Calculations with optB88-vdW in Quantum ESPRESSO supply the band gaps of 13 crystals of space group R-3m, and the table collects the results. Before these calculations, the crystal structures had been relaxed with a different method, namely r2SCAN. The mean atomic mass given in the table is not a result of the calculations but follows directly from the chemical formula. Whether all of these crystals can be made is not something calculations of this kind can show, and a number of them exist only on paper.

```
crystal   band gap (eV)  mean atomic mass (u)
MgCN2             3.768                    16
Y6ScAlN8          0.279                    45
ZrTiS4            0.000                    45
BaPb3             0.000                   190
MgGeN2            2.413                    31
Y6ScInN8          0.479                    50
Zr2Al4C5          0.000                    32
SrCN2             3.042                    32
Y6ScGaN8          0.392                    48
CaCN2             3.472                    20
CdCN2             2.260                    38
MgGeSb2           0.000                    85
NaAuBr2           0.838                    95
```

Along Y6ScAlN8 0.279 eV, Y6ScGaN8 0.392 eV, Y6ScInN8 0.479 eV, where only one element changes down its group, the band gap increases from each crystal to the next. A general trend links the two properties, in that a higher mean atomic mass usually comes with a smaller band gap. A counterexample is provided by NaAuBr2, whose mean atomic mass of 95 u is higher than the 32 u of Zr2Al4C5, while its band gap (0.838 eV) is nevertheless larger than the 0.000 eV of Zr2Al4C5. If we separate out the 5 crystals that contain carbon, their mean band gap is 2.508 eV, while the others average 0.550 eV.